The table below gives calculated formation energy and density for 16 crystals that contain nitrogen, obtained with PBEsol as implemented in VASP.

\begin{tabular}{lrr}
\hline
crystal & formation energy (eV/atom) & density (g/cm³) \\
\hline
Hf4CrN5 (I4/m) & -1.67 & 12.753 \\
WMo2N (P6\_3/mmc) & -0.08 & 12.459 \\
HfTi2N3 (P2/m) & -1.94 & 8.694 \\
In2B3N5 (R3m) & -0.10 & 5.904 \\
In2B2PN3 (P3m1) & -0.03 & 5.551 \\
InAlN2 (Pmc2\_1) & -0.74 & 5.527 \\
In4Br2N3Cl (Cm) & -0.12 & 5.342 \\
Al3In3Sb5N (Pm) & -0.02 & 5.290 \\
Al3GaIn2N6 (Cm) & -0.82 & 5.281 \\
In6I3N (Fm-3m) & 0.15 & 5.268 \\
ScAlGaN3 (Imm2) & -1.15 & 5.230 \\
Sc4AlInN6 (C2/m) & -1.52 & 5.113 \\
Al4Ga4SbN7 (Cm) & -0.67 & 5.025 \\
AlGa2BN4 (P3m1) & -0.77 & 4.948 \\
Al3In2As3N2 (R3m) & -0.20 & 4.812 \\
Al4As3N (Amm2) & -0.43 & 3.762 \\
\hline
\end{tabular}

Within this table, density and formation energy show no clear relationship. At 0.15 eV/atom, the formation energy of In6I3N is the highest in the table, whereas that of HfTi2N3, at -1.94 eV/atom, is the lowest. Averaged over the 9 entries that contain indium, the formation energy is -0.38 eV/atom, compared with -0.96 eV/atom for the rest. Al3In3Sb5N (5.290 g/cm³) and ScAlGaN3 (5.230 g/cm³) are almost matched in density, yet their formation energy differs noticeably, at -0.02 eV/atom and -1.15 eV/atom respectively.